This table holds calculated band gaps for 10 crystals that contain zinc. The calculations used LDA (VWN) and were run in FLEUR. Before these calculations, I relaxed the crystal structures with PBE+D3(BJ). The mean atomic mass in the table is not a result of the calculations. It follows from the formula of each crystal.

<table>
<tr><th>crystal</th><th>mean atomic mass (u)</th><th>band gap (eV)</th></tr>
<tr><td>MgZnO2 (Pmma)</td><td>30.4</td><td>1.496</td></tr>
<tr><td>ZnGeN2 (P-6m2)</td><td>41.5</td><td>0.000</td></tr>
<tr><td>Zn2NCl (P3m1)</td><td>45.1</td><td>0.000</td></tr>
<tr><td>ZnSnO2 (P4/nmm)</td><td>54.0</td><td>1.300</td></tr>
<tr><td>ZnO (P6_3/mmc)</td><td>40.7</td><td>0.642</td></tr>
<tr><td>ZnSe (wurtzite)</td><td>72.2</td><td>1.105</td></tr>
<tr><td>Zn2BiBr (P3m1)</td><td>104.9</td><td>0.000</td></tr>
<tr><td>ZnHgI4 (P-4m2)</td><td>128.9</td><td>1.342</td></tr>
<tr><td>ZnSe (zinc blende)</td><td>72.2</td><td>1.072</td></tr>
<tr><td>Zn2N (R-3m)</td><td>48.3</td><td>0.000</td></tr>
</table>

I split the table into the 3 crystals that contain nitrogen and the others. The mean band gap is 0.000 eV in the first group and 0.994 eV in the second. In this table, the band gap and the mean atomic mass show no clear relation. As a rule, LDA (VWN) gives band gaps smaller than those found by measurement.